### Table of densities of states near the Fermi level for crystals of two elements

For 13 crystals of two elements, the densities of states near the Fermi level were calculated with PBEsol. The calculations were run in FLEUR, and the results are collected in the table. All structures had been relaxed beforehand, with r2SCAN. The mean atomic mass is derived from the formula of each crystal rather than calculated.

\begin{tabular}{lrr}
\hline
crystal & mean atomic mass (u) & DOS within 0.2 eV of the Fermi level (states/eV per atom) \\
\hline
TaCu (P4/nmm) & 122.25 & 0.9 \\
Al5Ag3 (P4/mmm) & 57.31 & 0.3 \\
W5Mo3 (P2) & 150.88 & 0.5 \\
Hf3N2 (R-3c) & 112.70 & 0.4 \\
Ge3Sn (P-4m2) & 84.15 & 0.1 \\
RhPb (P6/mmm) & 155.06 & 0.4 \\
PtRu7 (P-6m2) & 112.82 & 0.9 \\
Cu2Ge (P-62m) & 66.57 & 0.3 \\
Mn2P (I4/mcm) & 46.95 & 1.2 \\
TiSn (NiAs type) & 83.29 & 0.6 \\
InPd2 (P6\_3/mmc) & 109.22 & 0.4 \\
Zr2Rh (I4/mcm) & 95.12 & 1.4 \\
LiPt8 (I4/mmm) & 174.18 & 1.0 \\
\hline
\end{tabular}

The highest density of states near the Fermi level in the table is found for Zr2Rh (1.4 states/eV per atom), the lowest for Ge3Sn (0.1 states/eV per atom). Between density of states near the Fermi level and mean atomic mass, no clear connection can be made out for these crystals.